The table below lists the outward shift of the neighbours and defect formation energy of 12 point defects in crystals that contain gallium, all calculated with MACE-MPA-0 in MACE 0.3.16.

```
crystal      crystal structure                                                                   defect  mean outward shift of neighbours (Å)  defect formation energy (eV)
GaIn5Sb3As3                 Pm                        As-on-Sb antisite (site 1 of 3), cell of 24 atoms                                  -0.1                         -0.24
Ga2InAs3                    Cm  In vacancy, +0.8% biaxial strain in the (10-10) plane, cell of 23 atoms                                  -0.4                          1.79
AlGa2InO6                   Cm                               Ga vacancy (site 1 of 2), cell of 29 atoms                                   0.2                          9.32
GaSb               zinc blende                                      Sb-on-Ga antisite, cell of 32 atoms                                   0.2                          0.70
ScAl2GaN4                 P3m1                                      Al-on-Ga antisite, cell of 32 atoms                                  -0.1                         -1.81
InGaZnO4                   R3m                                      Ga-on-In antisite, cell of 28 atoms                                  -0.1                         -0.15
GaInN2                   P-4m2                                      Ga-on-In antisite, cell of 32 atoms                                  -0.2                         -1.10
Ga2AsP                     R3m                                             As vacancy, cell of 27 atoms                                  -0.4                          2.49
Ga4TeSeS2                    –                         S vacancy (site 1 of 2), sheet, cell of 31 atoms                                  -0.3                          2.70
GaInAsN                    R3m                                      Ga-on-As antisite, cell of 28 atoms                                   0.0                          1.31
Al2GaIn3P6               P-4m2                                      In-on-Al antisite, cell of 24 atoms                                   0.1                          0.85
Al3GaO6                     R3                                             Ga vacancy, cell of 39 atoms                                   0.1                          8.76
```

The defect formation energy ranges from -1.81 eV for the Al-on-Ga antisite in ScAl2GaN4 up to 9.32 eV for the Ga vacancy in AlGa2InO6. In this table, the outward shift of the neighbours and the defect formation energy show no clear relation to each other. We consider neutral defects only, with energies for atoms exchanged with the pure elements.